Table of maximum gap near the Fermi level, maximum atomic spin moment and maximum shift of a host atom for point defects in crystals that contain germanium

Listed below are 7 point defects in crystals that contain germanium. Their maximum gap near the Fermi level, maximum atomic spin moment and maximum shift of a host atom were calculated in the unnamed plane-wave code with r2SCAN.

| crystal | crystal structure | defect | max. gap near the Fermi level (eV) | max. spin moment of an atom (μB) | max. shift of a host atom (Å) |
|---|---|---|---|---|---|
| Ge3N4 | P6_3/m | N interstitial, cell of 43 atoms | 1.64 | 0.4 | 0.42 |
| GeSiC2 | P3m1 | H interstitial, cell of 37 atoms | 1.77 | 0.1 | 0.42 |
| Mg14Ge5O24 | Pbam | Mg vacancy (site 6 of 6), cell of 85 atoms | 3.79 | 0.6 | 0.26 |
| Si2Ge3SnN8 | Pm | N interstitial, cell of 29 atoms | 1.40 | 0.3 | 0.50 |
| SiGe3O8 | C2/m | Ge vacancy (site 1 of 2), cell of 47 atoms | 2.46 | 0.6 | 0.26 |
| Mg2TiGeO6 | R3 | Ti-on-Mg antisite (site 2 of 2), cell of 40 atoms | 3.16 | 0.7 | 0.07 |
| MgZnGe4O10 | Amm2 | Zn-on-Ge antisite (site 2 of 2), cell of 48 atoms | 2.44 | 0.3 | 0.31 |

The Mg vacancy in Mg14Ge5O24 tops the table in maximum gap near the Fermi level with 3.79 eV, and the N interstitial in Si2Ge3SnN8 comes last with 1.40 eV. On the whole, the larger the maximum gap near the Fermi level, the smaller the maximum shift of a host atom. For the Mg vacancy in Mg14Ge5O24 the maximum gap near the Fermi level is larger than for the Ti-on-Mg antisite in Mg2TiGeO6 (3.79 eV, 3.16 eV), but the maximum shift of a host atom is larger (0.26 Å, 0.07 Å). 4 crystals contain oxygen. Their mean maximum gap near the Fermi level is 2.96 eV, that of the others 1.60 eV.